# Densities of states near the Fermi level of crystals that contain tellurium, computed values

For 12 crystals that contain tellurium, the densities of states near the Fermi level given here were obtained from PW91 calculations carried out with GPAW. The crystal structures used here had been relaxed beforehand with PBEsol. The mean atomic mass is fixed by the formula of each crystal and is therefore not a calculated quantity.

```
crystal           DOS within 0.2 eV of the Fermi level (states/eV per atom)  mean atomic mass (u)
LiVTe2 (R-3m)                                                          0.95                    78
LaTe (rock salt)                                                       0.69                   133
NiTe (NiAs type)                                                       0.59                    93
Ga2GeTe4 (I-4m2)                                                       0.53                   103
HgTe2I (Pmma)                                                          0.42                   146
Ga2TeS (R-3m)                                                          0.42                    75
In2TeS (P4/mmm)                                                        0.36                    97
HgPbTeSe (R3m)                                                         0.26                   154
CrCuTeSe (P3m1)                                                        0.23                    81
In2TeO2 (I4/mmm)                                                       0.20                    78
TeO2 (rutile)                                                          0.04                    53
Bi2TeO2 (I4/mmm)                                                       0.04                   116
```

Taken separately, the 3 crystals that contain oxygen average 0.09 states/eV per atom in density of states near the Fermi level, and the rest average 0.49 states/eV per atom. The density of states near the Fermi level and the mean atomic mass show no clear relation to each other in this table.